For 12 crystals that contain germanium, the volume per atom and formation energy given here come from r2SCAN+rVV10 calculations run in VASP. The mean atomic mass needs no calculation of the crystal and is derived from the formula alone.

<table>
<tr><th>crystal</th><th>structure</th><th>mean atomic mass (u)</th><th>volume per atom (Å³)</th><th>formation energy (eV/atom)</th></tr>
<tr><td>Ti4NiPt3Ge4</td><td>P-43m</td><td>93.8</td><td>16.791</td><td>-0.900</td></tr>
<tr><td>Si2Ge11Sn3</td><td>Pm</td><td>75.7</td><td>24.526</td><td>0.072</td></tr>
<tr><td>GeTe</td><td>R3m</td><td>100.1</td><td>27.244</td><td>-0.047</td></tr>
<tr><td>SiGe</td><td>zinc blende</td><td>50.4</td><td>21.154</td><td>0.015</td></tr>
<tr><td>Si5Ge2C5</td><td>P3m1</td><td>28.8</td><td>12.476</td><td>0.526</td></tr>
<tr><td>GeC</td><td>P6_3/mmc</td><td>42.3</td><td>16.217</td><td>0.804</td></tr>
<tr><td>Si5Ge3Sn2C4</td><td>R3m</td><td>46.0</td><td>16.527</td><td>0.386</td></tr>
<tr><td>LaPd2Ge2</td><td>I4/mmm</td><td>99.4</td><td>19.313</td><td>-0.905</td></tr>
<tr><td>GeSb2S4</td><td>I-4m2</td><td>63.5</td><td>22.699</td><td>-0.220</td></tr>
<tr><td>Ga2GeBi2Te7</td><td>P3m1</td><td>126.9</td><td>30.285</td><td>-0.176</td></tr>
<tr><td>Ge2Sn2Se3S</td><td>Pm</td><td>81.5</td><td>24.952</td><td>-0.356</td></tr>
<tr><td>ZnGeN2</td><td>P-6m2</td><td>41.5</td><td>12.714</td><td>0.588</td></tr>
</table>

The mean atomic mass tends to follow the volume per atom: a larger volume per atom usually comes with a higher mean atomic mass. Si2Ge11Sn3 and LaPd2Ge2 go against this tendency: Si2Ge11Sn3 has the larger volume per atom (24.526 Å³ against 19.313 Å³), yet its mean atomic mass is lower (75.7 u against 99.4 u).

The comparison of GeSb2S4 with Ti4NiPt3Ge4 gives one more exception. Although GeSb2S4 has the larger volume per atom of the two, 22.699 Å³ against 16.791 Å³, its mean atomic mass of 63.5 u is lower than the 93.8 u found for Ti4NiPt3Ge4. Averaged over the 3 crystals that contain carbon, the volume per atom is 15.073 Å³, compared with 22.186 Å³ for the rest. Ga2GeBi2Te7 has the largest volume per atom in the table (30.285 Å³), and Si5Ge2C5 has the smallest volume per atom (12.476 Å³). Similar volumes per atom (16.791 Å³ for Ti4NiPt3Ge4, 16.527 Å³ for Si5Ge3Sn2C4) come here with clearly different mean atomic masses, 93.8 u and 46.0 u.